For 16 elemental crystals, we calculated the density, density of states near the Fermi level and Fermi velocity. The calculations used WC and were carried out in Quantum ESPRESSO 7.5.

| crystal | structure | density (g/cm³) | DOS within 0.2 eV of the Fermi level (states/eV per atom) | mean Fermi velocity (×10⁵ m/s) |
|---|---|---|---|---|
| Pt | fcc | 21.42 | 1.8 | 4.335 |
| La | fcc | 6.73 | 1.8 | 4.552 |
| Ti | fcc | 4.75 | 1.7 | 3.562 |
| Y | fcc | 4.79 | 1.5 | 3.714 |
| Rh | fcc | 12.52 | 1.3 | 6.111 |
| Cs | bcc | 1.99 | 1.3 | 5.353 |
| Ru | fcc | 12.46 | 1.1 | 6.915 |
| Ir | fcc | 22.51 | 0.9 | 7.899 |
| Tl | fcc | 11.94 | 0.5 | 11.541 |
| Sn | fcc | 7.42 | 0.5 | 14.774 |
| Sb | Pm-3m | 6.97 | 0.5 | 15.792 |
| Na | bcc | 1.03 | 0.5 | 10.657 |
| Si | I4_1/amd | 3.06 | 0.4 | 12.598 |
| Cu | fcc | 9.32 | 0.3 | 10.869 |
| Au | fcc | 19.11 | 0.3 | 13.368 |
| Cd | hcp | 8.84 | 0.2 | 14.153 |

As a rule, the density of states near the Fermi level is lower where the Fermi velocity is higher. Sn and Cu go against this tendency. Sn has the higher Fermi velocity, 14.774 ×10⁵ m/s against 10.869 ×10⁵ m/s. Yet its density of states near the Fermi level is higher, 0.5 states/eV per atom against 0.3 states/eV per atom.